### Films with (101) faces: mean nearest-neighbour distance and surface energy

Here we report the mean nearest-neighbour distance and surface energy for 12 films with (101) faces, all calculated with EAM using LAMMPS.

| crystal | crystal structure | film | mean nearest-neighbour distance (Å) | surface energy (J/m²) |
|---|---|---|---|---|
| TiCu(101) | P4/nmm | 16.6 Å | 2.6016 | 1.65 |
| AuPt(101) | P4/mmm | 3.7 Å | 2.7123 | 1.16 |
| AgAu(101) | P4/mmm | 7.0 Å | 2.7762 | 0.95 |
| CoPt(101) | P4/mmm | 13.1 Å | 2.5830 | 2.41 |
| Al3Cu2(101) | I4/mmm | 8.2 Å | 2.5424 | 1.39 |
| Ta3WMo2(101) | P4/mmm | 6.1 Å | 2.7350 | 2.56 |
| Al2Cu(101) | I4/mcm | 7.5 Å | 2.5002 | 1.22 |
| TiTa4Mo5(101) | P4/mmm | 9.4 Å | 2.7443 | 2.44 |
| Zr2Al(101) | I4/mcm | 4.2 Å | 2.9203 | 1.21 |
| FeNi(101) | P4/mmm | 6.1 Å | 2.4268 | 1.76 |
| Ta2Co(101) | I4/mcm | 7.7 Å | 2.5569 | 2.27 |
| Zr2Ni(101) | I4/mcm | 8.0 Å | 2.6677 | 1.90 |

- At 2.56 J/m², the surface energy of Ta3WMo2(101) is the highest in the table. AgAu(101) sits at the other end with 0.95 J/m².
- The surface energy varies without any clear dependence on the mean nearest-neighbour distance.
- Nearly equal mean nearest-neighbour distances (2.6016 Å for TiCu(101), 2.5830 Å for CoPt(101)) go with clearly different surface energies (1.65 J/m² and 2.41 J/m²).
- For the 3 crystals that contain tantalum, the surface energy averages 2.42 J/m², compared with 1.52 J/m² for the rest.